Crystals that contain indium: calculated bulk modulus and effective hole mass

Using the unnamed code with PBE, the bulk modulus and effective hole mass were calculated for 9 crystals that contain indium, and the table below presents them side by side.

```
crystal        structure  bulk modulus (GPa)  hole mass (mₑ)
Ga3In2P5              C2               68.98            0.16
Ga3InN4             P3m1              154.02            0.34
In2Te5              I4/m               11.70            0.53
Ga2In3P5           I-4m2               65.17            0.13
Sc2Al4GaInO12        P-1              140.12            1.28
Y2AlGa2InN6           P1              141.58            1.54
AlGa2InO6             R3              184.27            1.71
Al3Ga2InP6            Cm               76.56            0.27
ScIn2N3           Cmc2_1              127.63            1.45
```

Of all the crystals in the table, AlGa2InO6 has the largest effective hole mass, at 1.71 mₑ, whereas Ga2In3P5 has the smallest effective hole mass, at 0.13 mₑ. The table suggests that the bulk modulus follows the effective hole mass in the same direction, so that a larger effective hole mass generally goes along with a higher bulk modulus. ScIn2N3 and Ga3InN4 run against this tendency. ScIn2N3 has the larger effective hole mass (1.45 mₑ against 0.34 mₑ), while its bulk modulus of 127.63 GPa is lower than the 154.02 GPa of Ga3InN4.

Calculations of this kind do not show whether all of these crystals can actually be made, and some of them exist only on paper.